A table of computed densities of states near the Fermi level for crystals of two elements

Using PBEsol in GPAW, we computed the densities of states near the Fermi level of 12 crystals of two elements. The table summarizes these results. The crystal structures were relaxed beforehand with rev-vdW-DF2. The mean atomic mass is not a computed result. It follows directly from the chemical formula.

| crystal | mean atomic mass (u) | DOS within 0.2 eV of the Fermi level (states/eV per atom) |
|---|---|---|
| PdSn2 (I4/mmm) | 114.61 | 0.5 |
| Cd2Pd (I4/mmm) | 110.41 | 0.4 |
| NiTe2 (CdI2 type) | 104.63 | 0.6 |
| FeI2 (P-3m1) | 103.21 | 1.5 |
| CrTe2 (P-3m1) | 102.40 | 0.5 |
| FeTe (P4/nmm) | 91.72 | 0.8 |
| PdSe2 (P6_3/mmc) | 88.12 | 0.6 |
| Pb3C5 (Cm) | 85.21 | 0.2 |
| TiSe2 (CdI2 type) | 68.60 | 0.3 |
| Ti2Pd (I4/mmm) | 67.38 | 0.6 |
| GeS (NiAs type) | 52.34 | 0.1 |
| FeCl2 (P-3m1) | 42.25 | 0.8 |

The mean atomic mass and the density of states near the Fermi level show no clear relation in this table. FeI2 and CrTe2 have nearly the same mean atomic mass, at 103.21 u and 102.40 u. Their densities of states near the Fermi level differ clearly, at 1.5 states/eV per atom and 0.5 states/eV per atom. At 1.5 states/eV per atom, FeI2 shows the highest density of states near the Fermi level of the set. GeS shows the lowest, with 0.1 states/eV per atom. Averaged over the 3 crystals that contain iron, the density of states near the Fermi level is 1.0 states/eV per atom. The other crystals give a mean of 0.4 states/eV per atom.